Band gaps of crystals that contain oxygen

For 9 crystals that contain oxygen, band gaps were calculated with PBE using CP2K. The results are listed below. Geometries come from an earlier relaxation with LDA. The mean atomic mass is not a calculated result. It follows from the formula.

```
crystal           band gap (eV)  mean atomic mass (u)
NaCNO (R3m)                4.73                 16.25
NbAlO4 (P-4m2)             2.24                 30.65
MgZn5O6 (P3m1)             1.09                 37.27
LaYNb2O8 (C2)              3.53                 45.13
La2ScNbO7 (Ama2)           3.31                 47.97
LaLuScAlO6 (R3)            4.88                 48.18
Ba2TiSnO6 (P4mm)           2.69                 53.72
HfO2 (P4_2/nmc)            4.85                 70.16
WBi2O6 (Aea2)              1.76                 77.53
```

In this table, band gap and mean atomic mass show no clear relation. At the top of the band gap range is LaLuScAlO6 with 4.88 eV. At the bottom is MgZn5O6 with 1.09 eV.